The maximum shift of a host atom and outward shift of the neighbours below were calculated for 6 tin vacancies in crystals that contain carbon with SevenNet-l3i5, using SevenNet.

| crystal | crystal structure | defect | max. shift of a host atom (Å) | mean outward shift of neighbours (Å) |
|---|---|---|---|---|
| SnC | zinc blende | Sn vacancy, cell of 31 atoms | 0.34 | 0.344 |
| Si4Ge3Sn4C5 | Pm | Sn vacancy (site 1 of 4), cell of 31 atoms | 0.32 | 0.221 |
| Si3SnC4 | P-43m | Sn vacancy, cell of 63 atoms | 0.07 | 0.047 |
| Sc3SnC | Pm-3m | Sn vacancy, cell of 34 atoms | 0.04 | 0.036 |
| SiSnC2 | P3m1 | Sn vacancy (site 2 of 2), cell of 31 atoms | 0.08 | 0.034 |
| Ti2SnC | P6_3/mmc | Sn vacancy, cell of 31 atoms | 0.02 | 0.010 |

Maximum shift of a host atom ranges from 0.02 Å for the Sn vacancy in Ti2SnC to 0.34 Å for the Sn vacancy in SnC. As maximum shift of a host atom rises, outward shift of the neighbours mostly rises too. Against this tendency, the maximum shift of a host atom of the Sn vacancy in SiSnC2 exceeds that of the Sn vacancy in Si3SnC4 (0.08 Å against 0.07 Å), while its outward shift of the neighbours is smaller: 0.034 Å against 0.047 Å.